Elastic constant C44, maximum zone-centre phonon frequency without LO shift and Young's modulus of crystals that contain silicon

The table we put together listed the elastic constant C44, maximum zone-centre phonon frequency without LO shift and Young's modulus of 13 crystals that contain silicon, all calculated with r2SCAN in the unnamed code.

```json
[
  {"crystal": "SiO2 (rutile)", "C44 (GPa)": 257, "max. phonon at Γ, no LO shift (cm⁻¹)": 957, "Young's modulus (GPa)": 547},
  {"crystal": "Ta4SiC3 (P6_3/mmc)", "C44 (GPa)": 234, "max. phonon at Γ, no LO shift (cm⁻¹)": 667, "Young's modulus (GPa)": 387},
  {"crystal": "Si5SnC6 (P3m1)", "C44 (GPa)": 142, "max. phonon at Γ, no LO shift (cm⁻¹)": 954, "Young's modulus (GPa)": 399},
  {"crystal": "TiPtSi (half-Heusler)", "C44 (GPa)": 100, "max. phonon at Γ, no LO shift (cm⁻¹)": 294, "Young's modulus (GPa)": 203},
  {"crystal": "Co4SiGe3 (R3)", "C44 (GPa)": 88, "max. phonon at Γ, no LO shift (cm⁻¹)": 395, "Young's modulus (GPa)": 244},
  {"crystal": "MoSiC2 (P6_3mc)", "C44 (GPa)": 86, "max. phonon at Γ, no LO shift (cm⁻¹)": 780, "Young's modulus (GPa)": 283},
  {"crystal": "TiSi2C3 (I-4m2)", "C44 (GPa)": 83, "max. phonon at Γ, no LO shift (cm⁻¹)": 839, "Young's modulus (GPa)": 249},
  {"crystal": "TaSiC2 (P6_3mc)", "C44 (GPa)": 82, "max. phonon at Γ, no LO shift (cm⁻¹)": 722, "Young's modulus (GPa)": 288},
  {"crystal": "ZrPtSi (half-Heusler)", "C44 (GPa)": 80, "max. phonon at Γ, no LO shift (cm⁻¹)": 264, "Young's modulus (GPa)": 183},
  {"crystal": "TaSiC2 (P-4m2)", "C44 (GPa)": 77, "max. phonon at Γ, no LO shift (cm⁻¹)": 726, "Young's modulus (GPa)": 188},
  {"crystal": "Nb2Si2C3 (I4/mmm)", "C44 (GPa)": 71, "max. phonon at Γ, no LO shift (cm⁻¹)": 718, "Young's modulus (GPa)": 251},
  {"crystal": "Si3Sn (P-4m2)", "C44 (GPa)": 63, "max. phonon at Γ, no LO shift (cm⁻¹)": 458, "Young's modulus (GPa)": 129},
  {"crystal": "HfSiC2 (P6_3mc)", "C44 (GPa)": 38, "max. phonon at Γ, no LO shift (cm⁻¹)": 857, "Young's modulus (GPa)": 172}
]
```

As a tendency rather than a strict rule, the crystals with the higher elastic constants C44 also had the higher Young's moduli. Take TiPtSi and TaSiC2 (P6_3mc). TiPtSi had a higher elastic constant C44 (100 GPa vs. 82 GPa) but a lower Young's modulus (203 GPa vs. 288 GPa), which went against the trend.